The table lists the band gap, longitudinal speed of sound, Young's modulus and density of 12 crystals of space group I-4. All values were calculated with PBE in CP2K 2026.2.

```
crystal     band gap (eV)  longitudinal speed of sound (km/s)  Young's modulus (GPa)  density (g/cm³)
BPO4                  7.4                               7.206                 134.94             2.69
Ca2WSeO8              3.4                               4.958                  90.12             4.88
GaPO4                 4.5                               4.321                  48.58             2.93
ZnAl2Se4              2.1                               4.217                  63.09             4.15
SiGeS4                2.2                               4.140                  40.49             2.64
Li2AlInSe4            2.1                               3.792                  41.73             3.84
ZnGa2Se4              1.3                               3.775                  59.60             4.89
InPS4                 2.2                               3.381                  28.69             2.94
ZnIn2Se4              0.9                               3.240                  44.01             5.08
GaInCdSe4             1.1                               3.186                  42.69             5.10
AuPS4                 0.0                               3.168                  32.14             4.09
ZnGaInTe4             0.8                               3.045                  41.70             5.39
```

The Young's modulus ranges from 28.69 GPa for InPS4 to 134.94 GPa for BPO4. The longitudinal speed of sound tends to follow the Young's modulus. When the Young's modulus is higher, the longitudinal speed of sound is mostly higher.

An exception is ZnIn2Se4. Its Young's modulus of 44.01 GPa is higher than the 40.49 GPa of SiGeS4. Its longitudinal speed of sound of 3.240 km/s is lower than the 4.140 km/s of SiGeS4. We can split the table in two. The 3 crystals that contain oxygen average 91.21 GPa in Young's modulus. The others average 43.79 GPa. Along ZnAl2Se4 63.09 GPa, ZnGa2Se4 59.60 GPa, ZnIn2Se4 44.01 GPa, only one element is replaced, each time by the next one down its group. Each step lowers the Young's modulus. PBE usually gives volumes slightly larger than measured. Densities therefore come out slightly too low. Whether every crystal here can be made is not shown by these calculations. Some have only been described on paper.